### Crystals of four elements: Debye temperature and minimum optical phonon frequency

We calculated the Debye temperature and minimum optical phonon frequency of 9 crystals of four elements. The method was PET-OMat-S+D3(BJ). The program was UPET. The results are collected in the table below.

| crystal | elastic Debye temperature (K) | min. optical phonon at Γ (cm⁻¹) |
|---|---|---|
| Hg3TeSeS (P3m1) | 136.21 | 11.10 |
| ZnCd2Te2Se (P3m1) | 174.69 | 22.58 |
| Zn2CdTeSe2 (P3m1) | 205.51 | 27.25 |
| Mg4Te2SeS (Pm) | 207.96 | 29.92 |
| Lu3NiPt2Bi3 (Imm2) | 232.83 | 70.59 |
| GaInBP3 (P3m1) | 328.98 | 41.89 |
| TiWBi2O8 (C2) | 374.84 | 76.61 |
| YAlInN3 (P2_1) | 434.95 | 112.46 |
| YScGaN3 (P3m1) | 527.85 | 90.15 |

The Debye temperature is highest for YScGaN3. Its value is 527.85 K. The Debye temperature is lowest for Hg3TeSeS. Its value is 136.21 K. There is a tendency in the table. Crystals with a higher Debye temperature generally show a higher minimum optical phonon frequency. It holds for most crystals, but not necessarily for all. Take GaInBP3 and Lu3NiPt2Bi3 as a counterexample. Their Debye temperature values are 328.98 K and 232.83 K. Their minimum optical phonon frequency values are 41.89 cm⁻¹ and 70.59 cm⁻¹. So GaInBP3 has the higher Debye temperature, but its minimum optical phonon frequency is lower. Take the 4 crystals that contain selenium. Their Debye temperature averages 181.09 K. The other crystals average 379.89 K.